**Computed volume per atom, formation energy and density for crystals that contain magnesium**

The volume per atom, formation energy and density of 11 crystals that contain magnesium are listed in the table below. All values were calculated with PET-OMAD-S in UPET.

```
crystal       structure  volume per atom (Å³)  formation energy (eV/atom)  density (g/cm³)
MgGeTe3              Pm                  28.9                      -0.275             5.52
MgZn3Ge4Te12         Pm                  28.0                      -0.119             6.05
CaMg2            I4/mmm                  27.5                      -0.055             1.78
Mg2Cd2HgSe4S         Pm                  26.7                      -0.768             5.11
MgTlCl3        P6_3/mmc                  24.8                      -1.531             4.49
MgIn4CdS8         F-43m                  22.5                      -0.745             4.49
Mg2CdAsCl3       P4/mmm                  21.9                      -1.146             3.72
Mg4AuAs3          P-6m2                  21.6                      -0.250             4.99
Mg4ZrSi2SnN8         P1                  12.2                      -1.073             4.06
Mg7SiN6            Ibam                  11.4                      -0.903             2.95
MgB12C2            R-3m                   7.7                      -0.034             2.56
```

For the crystals considered here, volume per atom and formation energy vary largely independently of each other.